The table lists the band gap and ionisation energy of 13 films that contain sulfur, calculated at the PBE+D3(BJ) level with CP2K 2026.2. All calculations were performed on structures previously relaxed at the PBEsol level.

| crystal | crystal structure | film | band gap (eV) | ionisation energy (eV) |
|---|---|---|---|---|
| MgS(110) | rock salt | 11.0 Å | 1.6 | 5.31 |
| AgBi2S3Br(010) | P2_1/m | 4.0 Å | 1.5 | 5.48 |
| LiGaS2(100) | Pna2_1 | 6.5 Å | 2.5 | 6.02 |
| CuSbS2(100) | Pnma | 9.0 Å | 0.3 | 5.05 |
| GaCu2BS4(100) | I-4 | 10.2 Å | 1.0 | 5.44 |
| CuAsS(010) | Pnma | 5.6 Å | 0.9 | 4.94 |
| Cd2HgSeS2(11-20) | P3m1 | 4.2 Å | 1.8 | 5.72 |
| AgGaS2(110) | I-42d | 10.0 Å | 1.7 | 5.97 |
| Zn3HgS4(11-20) | P3m1 | 5.8 Å | 2.2 | 6.05 |
| ZnS(11-20) | wurtzite | 11.3 Å | 2.6 | 6.14 |
| ZnSiCS(11-20) | R3m | 8.2 Å | 0.8 | 4.73 |
| Cd5TeSeS3(11-20) | R3m | 4.2 Å | 2.2 | 5.67 |
| Hg2SeS(11-20) | P3m1 | 8.5 Å | 0.9 | 5.49 |

The largest band gap in the table, 2.6 eV, belongs to ZnS(11-20), and the smallest, 0.3 eV, to CuSbS2(100). In general, the ionisation energy is higher where the band gap is larger, although the relation is not strict.

One departure from the trend concerns MgS(110) and Hg2SeS(11-20): the band gap of MgS(110) is larger (1.6 eV versus 0.9 eV), yet its ionisation energy (5.31 eV) is lower than that of Hg2SeS(11-20) (5.49 eV). For the 3 entries that contain copper, the mean band gap amounts to 0.7 eV, as against 1.8 eV for the rest.